I calculated the effective electron mass and formation energy of 13 crystals that contain yttrium with r2SCAN, using VASP, and collected the results in the table below. The mean atomic mass is not a result of the calculations. It follows directly from each formula.

| crystal | structure | mean atomic mass (u) | electron mass (mₑ) | formation energy (eV/atom) |
|---|---|---|---|---|
| Y2ScAlO6 | P-6m2 | 34.57 | 0.88 | -3.73 |
| La2YAl3O9 | P-3m1 | 39.44 | 0.53 | -3.65 |
| LaYAl2O6 | R3 | 37.78 | 0.77 | -3.40 |
| Y3InO6 | Pc | 47.75 | 0.45 | -3.36 |
| Y2Ge2O7 | C2/c | 39.55 | 0.45 | -2.88 |
| CsKNaYCl6 | F-43m | 49.66 | 1.50 | -2.42 |
| Cs2Y2S3O | Pm | 69.48 | 0.51 | -2.30 |
| YScInN3 | Cm | 48.45 | 0.39 | -1.35 |
| YScInN3 | Pm | 48.45 | 0.49 | -1.35 |
| Y2GeTe4 | I-4m2 | 108.69 | 0.16 | -1.13 |
| YAlIn2N4 | Ama2 | 50.19 | 0.16 | -0.84 |
| YScIn4N6 | Cm | 56.43 | 0.34 | -0.70 |
| YGa5N6 | P-3m1 | 43.46 | 0.28 | -0.41 |

Of the crystals in the table, 5 contain nitrogen. Their mean effective electron mass is 0.33 mₑ, while the others average 0.66 mₑ. On the whole, a higher formation energy goes with a smaller effective electron mass in this table.

This does not hold for CsKNaYCl6 and La2YAl3O9: CsKNaYCl6 has the higher formation energy of the two, -2.42 eV/atom against -3.65 eV/atom, and still the larger effective electron mass, 1.50 mₑ against 0.53 mₑ. Cs2Y2S3O is a further exception when compared with Y3InO6. Its formation energy of -2.30 eV/atom is higher than the -3.36 eV/atom of Y3InO6, and still its effective electron mass of 0.51 mₑ is larger than the 0.45 mₑ of Y3InO6.